# Volume per atom and Young's modulus of crystals that contain yttrium

All values in the table are calculated. They cover the volume per atom and Young's modulus of 15 crystals that contain yttrium and come from PBE runs in the unnamed plane-wave code.

```
crystal	volume per atom (Å³)	Young's modulus (GPa)
YSc5N6 (C2/m)	12.0	345
YSc2N3 (Immm)	12.6	326
Y2Sc2InN5 (C2/m)	13.1	269
Y2Sc3AlN6 (C2)	12.2	264
YScGaN3 (C2/c)	12.2	229
LuYTa2O8 (C2)	12.4	178
YTiO3 (cubic perovskite)	11.7	156
YAl3 (Cu3Au type)	19.4	142
YScAlN3 (Cc)	13.9	140
Y2GeSnO7 (Cm)	15.3	102
YSc3Cu4 (Im-3m)	18.3	98
Y3GaN4 (P-43m)	16.6	91
YSb (rock salt)	29.8	90
YCu (CsCl type)	21.1	89
Y2Sc6CN (Fm-3m)	20.5	63
```

On the whole, the Young's modulus is lower where the volume per atom is larger. Compare YSc2N3 and YTiO3: 12.6 Å³ against 11.7 Å³ for the volume per atom, but 326 GPa against 156 GPa for the Young's modulus, so the Young's modulus of YSc2N3 is higher despite its larger volume per atom. YSc2N3 and LuYTa2O8 are close in volume per atom, 12.6 Å³ against 12.4 Å³, but not in Young's modulus, 326 GPa against 178 GPa. YSb has the largest volume per atom in the table (29.8 Å³), and YTiO3 the smallest volume per atom (11.7 Å³). PBE usually gives volumes slightly larger than measured, and so densities slightly too low.